A comparison of mean nearest-neighbour distance and work function across films with (100) faces

For 12 films with (100) faces, the mean nearest-neighbour distance and work function were calculated with LDA, using Quantum ESPRESSO 7.5, and the results are collected in the following table.

```
crystal          crystal structure                     film  mean nearest-neighbour distance (Å)  work function (eV)
TiNiGe(100)                   Pnma                    6.1 Å                                2.323                 3.2
Y2Sc2InN5(100)                C2/m                    4.7 Å                                2.062                 3.5
YAg2(100)                   I4/mmm                    7.3 Å                                2.857                 3.6
CaZrAl2Pb2(100)               I4mm                    4.3 Å                                2.884                 4.0
CaZnBeGe2(100)              P4/nmm                    6.1 Å                                2.480                 4.4
Ag2PdSn(100)                  Pmmn                    4.6 Å                                2.681                 4.7
FeCoNi(100)                   Imm2                    4.8 Å                                2.341                 4.7
Ni6Pt(100)                    C2/m                    5.0 Å                                2.377                 5.0
V5Se2O8(100)                     –  11 Å, Se at the surface                                1.900                 5.1
IrSbS(100)                  Pmn2_1                    5.8 Å                                2.336                 5.1
WP(100)                       Pnma                   11.4 Å                                2.431                 5.2
Au(100)                     I4/mmm                   15.2 Å                                2.786                 5.3
```

CaZrAl2Pb2(100) stands at the upper end of the range, with a mean nearest-neighbour distance of 2.884 Å, and V5Se2O8(100) at the lower end, with 1.900 Å. Comparing the mean nearest-neighbour distance with the work function across the table reveals no consistent pattern.